## Lattice parameter a, formation energy and lattice parameter b of crystals of space group Imm2 that contain bromine

Below are lattice parameter a, formation energy and lattice parameter b for 7 crystals of space group Imm2 that contain bromine. These are calculated values, obtained with PBEsol in GPAW. Mean atomic mass comes from the chemical formula, not from the calculations.

```
crystal       mean atomic mass (u)  a (Å)  formation energy (eV/atom)  b (Å)
CsRbPdBr5F                   82.59   7.20                       −1.30  7.337
CsRbAl2BrCl5                 52.95   7.25                       −1.53  7.319
CsRbGa2BrCl5                 61.50   7.28                       −1.45  7.316
CsRbPdIBr5                   94.58   7.56                       −1.14  7.648
CsRbIn2BrCl5                 70.52   7.60                       −1.46  7.745
CsRbSnIBr5                   95.95   7.69                       −1.35  7.760
CsRbSiI5Br                  106.76   7.90                       −1.09  7.944
```

Where the mean atomic mass is higher, the lattice parameter b is mostly larger too. The tendency does not hold for CsRbPdBr5F and CsRbIn2BrCl5. Here CsRbPdBr5F has the higher mean atomic mass, 82.59 u against 70.52 u, but a smaller lattice parameter b, 7.337 Å against 7.745 Å.